Calculations with MACE-MPA-0 in MACE give the formation energy, longitudinal speed of sound, Young's modulus and Debye temperature for each of the 8 crystals that contain oxygen in the table.

| crystal | structure | formation energy (eV/atom) | longitudinal speed of sound (km/s) | Young's modulus (GPa) | elastic Debye temperature (K) |
|---|---|---|---|---|---|
| HfTa2NbO8 | Imm2 | -2.94 | 6.2 | 201 | 426.90 |
| K2NbRuO6 | Fm-3m | -1.96 | 7.5 | 210 | 587.61 |
| Li3Al2GaO6 | P31m | -2.42 | 7.1 | 122 | 588.31 |
| K2TaAsO6 | Fm-3m | -2.10 | 7.3 | 293 | 650.17 |
| PbTiO3 | P4mm | -2.48 | 4.3 | 105 | 331.66 |
| Li4ZrPbO6 | C2 | -2.18 | 5.2 | 110 | 423.84 |
| ScBS2O | Cc | -1.75 | 7.1 | 112 | 510.61 |
| BaEu3O4 | Pm-3m | -2.76 | 4.4 | 127 | 328.43 |

On the whole, the longitudinal speed of sound and the formation energy rise together: where the longitudinal speed of sound is higher, the formation energy is mostly higher too. Not every pair follows the tendency. HfTa2NbO8 has the higher longitudinal speed of sound (6.2 km/s, compared with 4.3 km/s for PbTiO3), yet its formation energy is lower (-2.94 eV/atom, compared with -2.48 eV/atom). No crystal in the table has a formation energy above that of ScBS2O, which is -1.75 eV/atom, and none has one below that of HfTa2NbO8, which is -2.94 eV/atom.